Listed below are the density and volume per atom of 10 crystals that contain antimony, as calculated using vdW-DF-C09 and the SIESTA code.

```
crystal             density (g/cm³)  volume per atom (Å³)
Ba3SbAs (Pm-3m)               4.493                 44.99
Sb2Te3 (R-3m)                 6.385                 32.58
Ga2In4Sb5As (P3m1)            5.508                 32.22
Ga2InSb3 (R3)                 5.488                 31.24
CdSb (Pbca)                   6.757                 28.78
CaAlCuSb2 (P3m1)              4.853                 25.60
AlBSb2 (R3m)                  4.863                 24.01
NiSb2 (Pnnm)                  7.953                 21.03
GaGe2SbS5 (P3m1)              4.468                 20.52
FeSb2 (Pnnm)                  8.374                 19.79
```

Of all entries, FeSb2 shows the highest density, 8.374 g/cm³, and GaGe2SbS5 the lowest, 4.468 g/cm³. In the present data, the volume per atom gives no reliable indication of the density. The density of a crystal is the mean atomic mass divided by the volume per atom. With the mass in u and the volume in Å³, multiplication by 1.6605 gives the density in g/cm³.